Effective electron mass, volume per atom and refractive index for crystals of space group Imm2

The table below lists the effective electron mass, volume per atom and refractive index of 6 crystals of space group Imm2, calculated with PBEsol in the unnamed code.

| crystal | electron mass (mₑ) | volume per atom (Å³) | long-wavelength refractive index |
|---|---|---|---|
| YScAl2O6 | 1.4 | 9.777 | 2.095 |
| SrHf2PbO6 | 0.5 | 13.642 | 2.328 |
| BaSrZr2O6 | 0.7 | 14.145 | 2.193 |
| NaLi2C3 | 0.8 | 14.280 | 1.721 |
| NaLi3AgBr2Cl3 | 0.4 | 19.967 | 1.866 |
| MgZn2Te3 | 0.1 | 29.663 | 2.778 |

Of all entries, MgZn2Te3 has the largest volume per atom (29.663 Å³) and YScAl2O6 the smallest (9.777 Å³). Where the effective electron mass is larger, the volume per atom is in most cases smaller. Compared with SrHf2PbO6, NaLi2C3 has the larger effective electron mass (0.8 mₑ against 0.5 mₑ), but its volume per atom, 14.280 Å³, is larger than the 13.642 Å³ of SrHf2PbO6. Split by whether they contain oxygen, the crystals give mean values of volume per atom of 12.521 Å³ for the 3 that do and 21.303 Å³ for those that do not.